The table lists the distance to the site's neighbours, substitution energy and change in volume per atom of 11 chlorine-doped crystals, all calculated with SevenNet-l3i5+D3(BJ) in SevenNet 0.13.0.

```
crystal	crystal structure	defect	mean distance to neighbours (Å)	substitution energy (eV)	change in volume (%)
ZnSn3O4	Pmm2	Cl-doped, cell of 32 atoms	2.362	1.22	4.34
SiSn3O8	Cmmm	Cl-doped, cell of 24 atoms	2.387	3.26	8.52
Al4Se3S	P3m1	Cl-doped, cell of 32 atoms	2.495	0.14	3.08
Ba2SrHf3O9	Cmmm	Cl-doped, cell of 30 atoms	2.521	3.75	3.66
MoTeSe	P6_3mc	Cl-doped, +1% biaxial strain in the (0001) plane, cell of 24 atoms	2.553	0.24	0.07
Ga8Se5S3	Cm	Cl-doped, cell of 32 atoms	2.555	0.00	0.80
Ca3PbO	Pm-3m	Cl-doped, cell of 35 atoms	2.623	2.99	2.75
TiSnSe4	P3m1	Cl-doped, cell of 24 atoms	2.640	-0.88	0.46
Ga3InS4	P3m1	Cl-doped, cell of 32 atoms	2.647	-0.59	0.07
BiSb3Te3Se3	R3m	Cl-doped, cell of 30 atoms	3.086	-0.55	0.68
Bi4Te3S3	R3m	Cl-doped, cell of 30 atoms	3.106	-0.39	1.20
```

The largest distance to the site's neighbours belongs to Cl-doped Bi4Te3S3 (3.106 Å), the smallest distance to the site's neighbours to Cl-doped ZnSn3O4 (2.362 Å). In general, the distance to the site's neighbours is smaller where the substitution energy is higher, though not in every case. The tendency does not hold for Cl-doped Ba2SrHf3O9 and Cl-doped ZnSn3O4. The substitution energy of Cl-doped Ba2SrHf3O9 is higher (3.75 eV against 1.22 eV), but its distance to the site's neighbours is larger (2.521 Å against 2.362 Å). For the distance to the site's neighbours, the mean is 2.915 Å over the 3 crystals that contain tellurium and 2.529 Å over all others. All defects are taken as neutral. Their energies are given for atoms exchanged with the pure elements.